### Calculated ionisation energy, mean nearest-neighbour distance, minimum direct gap and surface energy for films with (100) faces

Listed are 14 films with (100) faces with their ionisation energy, mean nearest-neighbour distance, minimum direct gap and surface energy, as calculated in VASP with PBEsol.

```
crystal,crystal structure,film,ionisation energy (eV),mean nearest-neighbour distance (Å),minimum direct gap (eV),surface energy (J/m²)
PbO2(100),rutile,10.0 Å,7.7,2.149,0.45,0.830
ZnO(100),P4_2/mnm,11.0 Å,5.7,1.905,0.96,0.680
ZnSiN2(100),Pna2_1,7.9 Å,5.6,1.747,2.08,2.052
CdHg4S5(100),Imm2,8.3 Å,5.6,2.477,0.87,0.261
MgZnCdO3(100),Imm2,8.3 Å,5.6,1.971,1.00,1.077
Al3In2AsP4(100),Imm2,8.0 Å,5.5,2.392,1.31,0.803
MgZn2O3(100),C2,4.8 Å,5.5,1.894,1.88,1.253
Mg5TeS4(100),I-4m2,8.3 Å,5.1,2.431,1.84,0.525
Ga3AsP2(100),Cmc2_1,17.5 Å,5.1,2.351,1.38,0.765
Zn3Hg2Te5(100),I-4m2,4.4 Å,5.0,2.614,1.48,0.218
AlIn4As5(100),I-4m2,6.4 Å,4.9,2.582,0.73,0.632
Pb5Te2Se3(100),C2/m,12.7 Å,4.8,2.906,0.95,0.398
In5BiSb4(100),Imm2,4.7 Å,4.7,2.797,1.16,0.358
BaCdSbF(100),P4/nmm,4.6 Å,3.6,2.650,0.65,0.540
```

In most pairs of crystals, the one with the larger mean nearest-neighbour distance had the lower surface energy. The comparison of Pb5Te2Se3(100) with Zn3Hg2Te5(100) ran the other way. With 2.906 Å against 2.614 Å, Pb5Te2Se3(100) had the larger mean nearest-neighbour distance, yet its surface energy of 0.398 J/m² was higher than the 0.218 J/m² of Zn3Hg2Te5(100).

A further case was recorded for BaCdSbF(100) and CdHg4S5(100). Of the two, BaCdSbF(100) had the larger mean nearest-neighbour distance, at 2.650 Å against 2.477 Å. Its surface energy, however, was higher: 0.540 J/m² for BaCdSbF(100) against 0.261 J/m² for CdHg4S5(100). Of the crystals listed, Pb5Te2Se3(100) had the largest mean nearest-neighbour distance, 2.906 Å, and ZnSiN2(100) the smallest mean nearest-neighbour distance, 1.747 Å.